**Crystals of space group P2_13 that contain arsenic and their calculated formation energy, lattice parameter a and density**

For 6 crystals of space group P2_13 that contain arsenic we calculated the formation energy, lattice parameter a and density with PBE in VASP, and the table collects the results.

```
crystal,formation energy (eV/atom),a (Å),density (g/cm³)
Sb2AsP,0.2782,7.757,5.0
In2AsP,-0.1075,7.423,5.4
Ga2AsP,-0.2171,6.897,5.0
NiAsSe,-0.2936,5.879,7.0
Al2AsP,-0.3907,6.874,3.3
BaPtAs,-0.9888,6.822,8.5
```

In general, a higher formation energy comes with a larger lattice parameter a in this table, with some exceptions. NiAsSe and Al2AsP go against the trend. NiAsSe has the higher formation energy of the two (−0.2936 eV/atom versus −0.3907 eV/atom), but its lattice parameter a of 5.879 Å is smaller than the 6.874 Å we get for Al2AsP.